### Minimum direct gap, density and mean nearest-neighbour distance for crystals of space group I4_1/amd

Set: 7 crystals of space group I4_1/amd. Quantities: minimum direct gap, density and mean nearest-neighbour distance. Source: HSE06 calculations in VASP.

\begin{tabular}{lrrr}
\hline
crystal & minimum direct gap (eV) & density (g/cm³) & mean nearest-neighbour distance (Å) \\
\hline
HfZnN2 & 2.9 & 10.028 & 2.1784 \\
MgHfN2 & 1.8 & 8.692 & 2.1839 \\
BaCu2O2 & 2.7 & 5.904 & 1.9979 \\
SrCu2O2 & 3.3 & 5.505 & 1.9680 \\
CaCu2O2 & 2.8 & 4.948 & 1.9359 \\
ZrSiSe4 & 1.9 & 4.872 & 2.3475 \\
LaVO4 & 4.7 & 4.647 & 1.8320 \\
\hline
\end{tabular}

Of all entries, LaVO4 shows the largest minimum direct gap, 4.7 eV. At the other end is MgHfN2, with 1.8 eV. A larger minimum direct gap usually goes with a smaller mean nearest-neighbour distance in this table. Compare HfZnN2 and BaCu2O2. HfZnN2 has the larger minimum direct gap, 2.9 eV against 2.7 eV. Its mean nearest-neighbour distance, 2.1784 Å, is still larger than the 1.9979 Å of BaCu2O2. Group 1: the 4 crystals that contain oxygen, mean minimum direct gap 3.4 eV. Group 2: all others, mean minimum direct gap 2.2 eV.